### Effective electron mass and band gap of crystals that contain cadmium

The table lists effective electron mass and band gap for 10 crystals that contain cadmium, calculated with LDA in CP2K 2026.2. Before the property calculations, each structure was relaxed with r2SCAN. Whether each of these crystals can actually be made is not settled by such calculations, and some are purely hypothetical.

```json
[
  {"crystal": "Mg4Cd3O7 (Imm2)", "electron mass (mₑ)": 0.23, "band gap (eV)": 1.05},
  {"crystal": "CdAg2SiS4 (I-42m)", "electron mass (mₑ)": 0.16, "band gap (eV)": 0.71},
  {"crystal": "MgCdS2O8 (Amm2)", "electron mass (mₑ)": 0.48, "band gap (eV)": 3.52},
  {"crystal": "CdS (P3m1)", "electron mass (mₑ)": 0.09, "band gap (eV)": 0.78},
  {"crystal": "MgZn3Cd2O6 (Cm)", "electron mass (mₑ)": 0.11, "band gap (eV)": 0.41},
  {"crystal": "Mg3Zn2CdO6 (Cm)", "electron mass (mₑ)": 0.24, "band gap (eV)": 1.39},
  {"crystal": "Cd5PbSe4S2 (Cm)", "electron mass (mₑ)": 0.18, "band gap (eV)": 0.56},
  {"crystal": "Zn3CdTe2Se2 (Pm)", "electron mass (mₑ)": 0.06, "band gap (eV)": 0.41},
  {"crystal": "Zn2Cd4Se5S (P3m1)", "electron mass (mₑ)": 0.05, "band gap (eV)": 0.39},
  {"crystal": "CaMgCdO3 (C2/m)", "electron mass (mₑ)": 0.31, "band gap (eV)": 1.58}
]
```

In this table, a larger band gap usually comes with a larger effective electron mass. Not every pair fits. Although the band gap of CdS is larger than that of Cd5PbSe4S2 (0.78 eV, 0.56 eV), its effective electron mass, 0.09 mₑ, is smaller than the 0.18 mₑ of Cd5PbSe4S2.